# Selected crystals of two elements and their calculated volume per atom and density

Listed below are 7 crystals of two elements together with their volume per atom and density. These quantities were computed with PBE, and the calculations were run in VASP.

| crystal | volume per atom (Å³) | density (g/cm³) |
|---|---|---|
| TaH (CsCl type) | 10.7 | 14.09 |
| SrTi (P4/mmm) | 29.5 | 3.81 |
| Ba2S (Pmma) | 53.9 | 3.15 |
| Sr3Si (P4/mmm) | 35.0 | 3.45 |
| BAs2 (CdI2 type) | 15.0 | 5.92 |
| TiPt3 (ReO3 type) | 26.2 | 10.03 |
| TiPd (P4/mmm) | 15.6 | 8.21 |

As a rule, though with some deviations, the crystals whose volume per atom is larger are those whose density is lower. TiPt3 and BAs2 do not follow the tendency. The volume per atom is 26.2 Å³ for TiPt3 and 15.0 Å³ for BAs2, so larger for TiPt3, while the density of TiPt3 (10.03 g/cm³) is higher than that of BAs2 (5.92 g/cm³). The mean atomic mass of TiPt3 is 158 u, whereas that of BAs2 is 54 u. Because density is this mass divided by the volume per atom, the heavier atoms of TiPt3 make it the denser crystal even though its volume per atom is larger. Of all the entries, TaH shows the highest density (14.09 g/cm³), while Ba2S shows the lowest density (3.15 g/cm³). It is known that PBE commonly overestimates volumes by a small margin and correspondingly underestimates densities.